The table below lists the lattice parameter a, effective electron mass and minimum direct gap of 12 crystals with the cubic perovskite structure, as calculated with r2SCAN in VASP. The column of mean atomic masses was derived from the formulas, not from the calculations.

```
crystal  a (Å)  mean atomic mass (u)  electron mass (mₑ)  minimum direct gap (eV)
KCaF3    4.421                  27.2                 0.6                      7.2
CsCdF3   4.487                  60.5                 0.4                      5.3
RbCaBr3  5.682                  73.1                 0.4                      5.1
CaZrO3   4.115                  35.9                 0.5                      4.2
CaTlBr3  5.638                  96.8                 0.5                      4.2
CsHgF3   4.597                  78.1                 0.3                      3.3
LiPbBr3  5.891                  90.8                 0.2                      2.0
RbCdBr3  5.512                  87.5                 0.2                      1.9
MgZrO3   4.084                  32.7                 0.3                      1.8
TlPbI3   6.285                 158.5                 0.2                      1.6
RbSnBr3  5.812                  88.8                 0.1                      0.6
TlGeI3   5.825                 131.5                 0.1                      0.3
```

If the crystals are compared pairwise, the one with the larger lattice parameter a mostly also has the higher mean atomic mass. If RbCaBr3 is compared with RbCdBr3, the tendency is seen to be reversed. The lattice parameter a of RbCaBr3 (5.682 Å) is larger than that of RbCdBr3 (5.512 Å), whereas its mean atomic mass (73.1 u) is lower than that of RbCdBr3 (87.5 u). The 3 crystals that contain thallium have a mean lattice parameter a of 5.916 Å, whereas the mean for the others is 4.956 Å.